**Crystals that contain tin and their calculated volume per atom and maximum zone-centre phonon frequency without LO shift**

For 9 crystals that contain tin, the table gives the volume per atom and maximum zone-centre phonon frequency without LO shift as obtained from PET-OMat-S calculations carried out with UPET.

| crystal | structure | volume per atom (Å³) | max. phonon at Γ, no LO shift (cm⁻¹) |
|---|---|---|---|
| Si2GeSnO8 | C2 | 16.209 | 1059.52 |
| Li2CdSn | Heusler | 19.019 | 288.68 |
| Sr4Sn3 | I-43d | 36.932 | 118.05 |
| SiSn11 | Cm | 35.299 | 289.92 |
| Sn3N4 | P6_3/m | 17.136 | 734.26 |
| ZrSnO4 | Pc | 12.196 | 716.62 |
| ZnAu2SnTe4 | I-42m | 32.657 | 162.52 |
| Sn3N4 | P31c | 17.382 | 742.54 |
| InCu4Sn2Sb | I4/mmm | 20.130 | 164.19 |

There is a general tendency in the table for the volume per atom to be smaller when the maximum zone-centre phonon frequency without LO shift is higher. SiSn11 and InCu4Sn2Sb show that the rule can fail. The maximum zone-centre phonon frequency without LO shift is higher for SiSn11 (289.92 cm⁻¹) than for InCu4Sn2Sb (164.19 cm⁻¹), whereas the volume per atom is larger for SiSn11 (35.299 Å³) than for InCu4Sn2Sb (20.130 Å³). With 162.52 cm⁻¹ and 164.19 cm⁻¹, ZnAu2SnTe4 and InCu4Sn2Sb are close in maximum zone-centre phonon frequency without LO shift, yet their volume per atom is 32.657 Å³ and 20.130 Å³ respectively. These results say nothing about whether all of the crystals can be made. A number of them exist only on paper.